# Results for crystals of space group P3m1 that contain nitrogen, band gap and lattice parameter c

For 7 crystals of space group P3m1 that contain nitrogen, band gap and lattice parameter c were computed with BLYP, using VASP, and are collected below.

| crystal | band gap (eV) | c (Å) |
|---|---|---|
| GaAlN2 | 2.60 | 5.20 |
| ZrZnN2 | 2.12 | 5.39 |
| MgSnN2 | 0.00 | 5.66 |
| ZnSnN2 | 0.00 | 5.64 |
| NiSnN2 | 0.00 | 5.80 |
| ZrCuN2 | 0.00 | 5.28 |
| B2PN | 1.10 | 4.89 |

Looking down the lattice parameter c column, the values run from 4.89 Å for B2PN to 5.80 Å for NiSnN2. Crystals with a larger band gap tend to have a smaller lattice parameter c, though not in every case.

Compared with B2PN, GaAlN2 has a larger band gap, 2.60 eV against 1.10 eV, and nevertheless a larger lattice parameter c, 5.20 Å against 4.89 Å. Averaged over the 3 crystals that contain tin, the lattice parameter c is 5.70 Å. The remaining crystals average 5.19 Å.